**Calculated maximum gap near the Fermi level and maximum atomic spin moment of point defects in crystals that contain zinc**

Listed here are 13 point defects in crystals that contain zinc with their maximum gap near the Fermi level and maximum atomic spin moment. The values were calculated with r2SCAN, using the unnamed plane-wave code.

| crystal | crystal structure | defect | max. gap near the Fermi level (eV) | max. spin moment of an atom (μB) |
|---|---|---|---|---|
| Mg2Zn3O5 | Imm2 | Cu-doped, cell of 30 atoms | 0.61 | 0.653 |
| ZnSe | zinc blende | far pair of Fe dopants, cell of 54 atoms | 0.83 | 3.445 |
| ZnS | zinc blende | 6.25% Co | 1.93 | 2.417 |
| ZnAl2Se4 | I-4 | Al vacancy (site 1 of 2), cell of 34 atoms | 0.89 | 0.243 |
| Zn2GaNO2 | Cmc2_1 | Pb-doped, cell of 36 atoms | 0.61 | 0.192 |
| ZnCd4Te4Se | I-4m2 | Te-on-Cd antisite (next to 2 Se and 2 Te), cell of 30 atoms | 0.34 | 0.678 |
| ZnGa2O4 | spinel | Se-doped, cell of 28 atoms | 1.66 | 0.353 |
| ZnWO4 | P2/c | 12.5% N | 1.21 | 0.628 |
| Zn2AlCuTe4 | I-42m | Pb-doped, cell of 40 atoms | 1.01 | 0.105 |
| MgZnO2 | R3m | Mg vacancy, cell of 27 atoms | 2.31 | 0.416 |
| ZnGeAs2 | I-42d | Nb-doped, cell of 40 atoms | 0.60 | 0.650 |
| ZnCr2O4 | I4_1/amd | N-doped, cell of 28 atoms | 1.57 | 2.406 |
| InGaZnO4 | R3m | Fe-doped, cell of 49 atoms | 1.34 | 3.951 |

Sorting the crystals by maximum gap near the Fermi level leaves the maximum atomic spin moment without any clear pattern. Of the crystals listed, the Mg vacancy in MgZnO2 has the largest maximum gap near the Fermi level, at 2.31 eV, and the Te-on-Cd antisite in ZnCd4Te4Se the smallest, at 0.34 eV.